Computed formation energy and density of some crystals that contain zirconium

For 14 crystals that contain zirconium, the following table gives the formation energy and density. All values were calculated with MS2, using VASP.

| crystal | structure | formation energy (eV/atom) | density (g/cm³) |
|---|---|---|---|
| ZrSiC2 | Pmm2 | 0.453 | 4.79 |
| ZrTi3O8 | P-42m | −3.227 | 4.96 |
| SrCaZr2O6 | I-42m | −3.458 | 4.99 |
| BaCaZr2O6 | I-42m | −3.457 | 5.44 |
| ZrO2 | fluorite | −3.612 | 6.22 |
| BaZr2PbO6 | P4mm | −3.055 | 7.07 |
| ZrN | NiAs type | −1.836 | 7.30 |
| ZrHfO4 | Cmmm | −3.631 | 7.34 |
| ZrMoN2 | P4/mmm | −0.982 | 8.11 |
| ZrHfO4 | I4_1/a | −3.661 | 8.35 |
| Zr3HfN4 | Pm-3m | −1.871 | 8.93 |
| ZrHf3O8 | P-42m | −3.672 | 9.51 |
| ZrPtRuSi2 | I-4m2 | −0.819 | 9.58 |
| ZrHfCN | P4/mmm | −1.456 | 10.12 |

Of all the crystals listed, ZrHfCN has the highest density (10.12 g/cm³) and ZrSiC2 the lowest (4.79 g/cm³). Ordering the crystals by formation energy does not bring any evident order to their density.